# Outward shift of the neighbours, defect formation energy and maximum shift of a host atom in point defects in crystals that contain titanium

For 14 point defects in crystals that contain titanium, outward shift of the neighbours, defect formation energy and maximum shift of a host atom were calculated with PET-OMat-S, using UPET 0.3.1. The results are collected below.

\begin{tabular}{lrrrrr}
\hline
crystal & crystal structure & defect & mean outward shift of neighbours (Å) & defect formation energy (eV) & max. shift of a host atom (Å) \\
\hline
TiPbBi2O6 & R3 & Bi vacancy (site 1 of 2), cell of 29 atoms & 0.27 & 3.610 & 1.220 \\
TiPdGe & P-62m & Ge vacancy (next to 6 Pd and 3 Ti), cell of 26 atoms & -0.20 & 1.246 & 0.378 \\
TiCoNi2Si2 & Pmc2\_1 & Si vacancy (next to 1 Co, 4 Ni and 4 Ti), cell of 23 atoms & -0.12 & 2.195 & 0.377 \\
HfTiN & Pmn2\_1 & Hf vacancy, cell of 23 atoms & 0.08 & 3.468 & 0.154 \\
TiAl2Ag & P4/mmm & Al vacancy, cell of 31 atoms & -0.02 & 1.721 & 0.146 \\
HfTi2CN2 & I4/mmm & Ti vacancy, cell of 29 atoms & 0.11 & 3.818 & 0.145 \\
HfTi4N5 & C2/m & Ti vacancy (site 2 of 2), cell of 29 atoms & 0.09 & 2.997 & 0.126 \\
Ti4CN3 & R-3m & Ti vacancy (next to 3 C and 3 N), cell of 31 atoms & 0.06 & 5.221 & 0.086 \\
HfTiN2 & P4/mmm & N vacancy (next to 4 Hf and 2 Ti), cell of 31 atoms & 0.03 & 3.543 & 0.056 \\
Hf2Ti3CN4 & R3m & Ti-on-Hf antisite (next to 3 C and 3 N), cell of 40 atoms & -0.04 & 0.119 & 0.051 \\
Ti4CrFe2Ni & R3m & Cr-on-Ni antisite, cell of 32 atoms & -0.01 & 0.757 & 0.032 \\
TiCoAs & half-Heusler & As vacancy, cell of 23 atoms & 0.03 & 5.194 & 0.029 \\
Ti4Al3Ga & Cmmm & Al vacancy (next to 3 Al, 1 Ga and 8 Ti), cell of 31 atoms & -0.01 & 2.483 & 0.029 \\
TiTaW & Imma & W-on-Ta antisite, cell of 36 atoms & -0.01 & 0.640 & 0.019 \\
\hline
\end{tabular}

The Ti vacancy in Ti4CN3 has the highest defect formation energy in the table (5.221 eV), and the Ti-on-Hf antisite in Hf2Ti3CN4 has the lowest defect formation energy (0.119 eV). In general, the outward shift of the neighbours increases with the defect formation energy, though not in every case. The Si vacancy in TiCoNi2Si2 and the W-on-Ta antisite in TiTaW go against this. The Si vacancy in TiCoNi2Si2 has the higher defect formation energy (2.195 eV against 0.640 eV), yet its outward shift of the neighbours, −0.12 Å, is smaller than that of the W-on-Ta antisite in TiTaW, −0.01 Å. The tendency likewise fails for the As vacancy in TiCoAs and the Ti vacancy in HfTi4N5. With 5.194 eV against 2.997 eV, the As vacancy in TiCoAs has the higher defect formation energy, while its outward shift of the neighbours (0.03 Å) is smaller than that of the Ti vacancy in HfTi4N5 (0.09 Å). The Bi vacancy in TiPbBi2O6 and the N vacancy in HfTiN2 have nearly the same defect formation energy (3.610 eV and 3.543 eV) but clearly different outward shifts of the neighbours (0.27 Å and 0.03 Å).

Only neutral defects are considered, and the reference for exchanged atoms is the pure elements.